For 9 crystals of space group P4/nmm that contain sulfur, we compute the density and lattice parameter a with PET-OMat-S, using UPET, and collect the results in the table below. We obtain the mean atomic mass from the formula, not from the calculations.

| crystal | mean atomic mass (u) | density (g/cm³) | a (Å) |
|---|---|---|---|
| Cd2SeS | 84.0 | 6.242 | 3.99 |
| BaNiS2 | 65.0 | 4.912 | 4.42 |
| HfSiS | 79.5 | 7.901 | 3.54 |
| FeS | 44.0 | 4.957 | 3.14 |
| SnSO | 55.6 | 5.606 | 3.56 |
| LaS2 | 67.7 | 4.966 | 4.04 |
| ErS2 | 77.1 | 6.640 | 3.83 |
| RbLiS | 41.5 | 2.855 | 4.43 |
| KLiS | 26.0 | 1.965 | 4.33 |

Crystals with a higher density tend to have a smaller lattice parameter a. Compared with FeS, Cd2SeS goes against the trend. It has a higher density, 6.242 g/cm³ instead of 4.957 g/cm³, and still its lattice parameter a of 3.99 Å is larger than the 3.14 Å of FeS. Of all the crystals here, RbLiS shows the largest lattice parameter a, at 4.43 Å, while FeS shows the smallest lattice parameter a, at 3.14 Å. FeS and LaS2 have nearly the same density (4.957 g/cm³ and 4.966 g/cm³), but their lattice parameters a differ clearly (3.14 Å and 4.04 Å).